Table: maximum atomic spin moment, work function, surface energy and mean nearest-neighbour distance for films with (110) faces

The table below lists the maximum atomic spin moment, work function, surface energy and mean nearest-neighbour distance of 6 films with (110) faces, all calculated with PBEsol in GPAW 26.7.0.

\begin{tabular}{lrrrrrr}
\hline
crystal & crystal structure & film & max. spin moment of an atom (μB) & work function (eV) & surface energy (J/m²) & mean nearest-neighbour distance (Å) \\
\hline
CoAg(110) & P4/nmm & 7.7 Å & 1.78 & 4.56 & 1.57 & 2.4631 \\
CrCo2Si(110) & Heusler & 3.9 Å & 2.17 & 4.71 & 2.43 & 2.3406 \\
MnNi(110) & CsCl type & 12.2 Å & 3.57 & 4.73 & 2.04 & 2.4495 \\
CoMoSi(110) & half-Heusler & 9.7 Å & 0.00 & 4.77 & 2.12 & 2.3149 \\
GaFe2Co3(110) & P4/mmm & 6.0 Å & 2.77 & 4.93 & 2.30 & 2.3900 \\
CoPt(110) & P4/mmm & 5.6 Å & 2.03 & 5.28 & 2.62 & 2.5927 \\
\hline
\end{tabular}

There is a rough trend that the work function is larger where the surface energy is higher. CrCo2Si(110) and CoMoSi(110) go the other way. Although the surface energy of CrCo2Si(110) (2.43 J/m²) is higher than that of CoMoSi(110) (2.12 J/m²), the work function of CrCo2Si(110) (4.71 eV) is smaller than that of CoMoSi(110) (4.77 eV). Of all crystals in the table, CoPt(110) has the largest work function (5.28 eV) and CoAg(110) the smallest work function (4.56 eV).